**Table of density, band gap and lattice parameter a for crystals of space group P-43m that contain phosphorus**

Calculations with PBE+D3(BJ) in CP2K 2026.2 give the density, band gap and lattice parameter a of the 11 crystals of space group P-43m that contain phosphorus shown in the table. Mean atomic mass is fixed by the formula and needs no calculation.

```
crystal  density (g/cm³)  band gap (eV)  mean atomic mass (u)   a (Å)
Al3GaP4             2.80          1.705                    34  5.4576
Al4PN3              2.99          0.000                    23  4.6479
B4PN3               3.31          1.790                    15  3.8766
AlGa3P4             3.67          1.683                    45  5.4613
Ga4AsP3             4.41          1.272                    56  5.5214
GaIn3P4             4.58          0.744                    67  5.7984
Ga4As3P             4.95          0.638                    67  5.6380
In4SbP3             5.00          0.000                    84  6.0707
In4As3P             5.28          0.000                    89  6.0803
Ga4PN3              5.35          0.000                    44  4.7793
In4PN3              6.08          0.000                    67  5.2584
```

- Among these crystals the lattice parameter a is largest for In4As3P (6.0803 Å) and smallest for B4PN3 (3.8766 Å).
- In most cases the lattice parameter a is larger where the mean atomic mass is higher.
- In4PN3 departs from this: its mean atomic mass is higher than that of AlGa3P4 (67 u against 45 u), yet its lattice parameter a is smaller (5.2584 Å against 5.4613 Å).
- For the 4 crystals that contain nitrogen, the mean lattice parameter a is 4.6406 Å, against 5.7182 Å for the others.